## Point defects in crystals that contain sodium, calculated maximum atomic spin moment and gap between filled and empty levels

For 6 point defects in crystals that contain sodium, the maximum atomic spin moment and gap between filled and empty levels were calculated with LDA in CP2K 2026.2. The values are given below. Geometries: relaxed earlier with PBEsol.

| crystal | crystal structure | defect | max. spin moment of an atom (μB) | gap between filled and empty levels (eV) |
|---|---|---|---|---|
| NaMnAs | P4/nmm | Na-on-As antisite, cell of 24 atoms | 3.9 | 0.024 |
| NaCrSe2 | R-3m | Na vacancy, cell of 27 atoms | 3.3 | 0.000 |
| NaCrS2 | R-3m | Ni-doped, cell of 28 atoms | 3.2 | 0.000 |
| NaScNCl | R3m | Sc-on-Na antisite, cell of 52 atoms | 0.6 | 0.176 |
| Na5BrCl4 | R-3m | H interstitial, cell of 31 atoms | 0.6 | 1.173 |
| NaZnAs | P4/nmm | Pb-doped, cell of 24 atoms | 0.0 | 0.000 |

No tendency linking the maximum atomic spin moment to the gap between filled and empty levels can be made out from these values.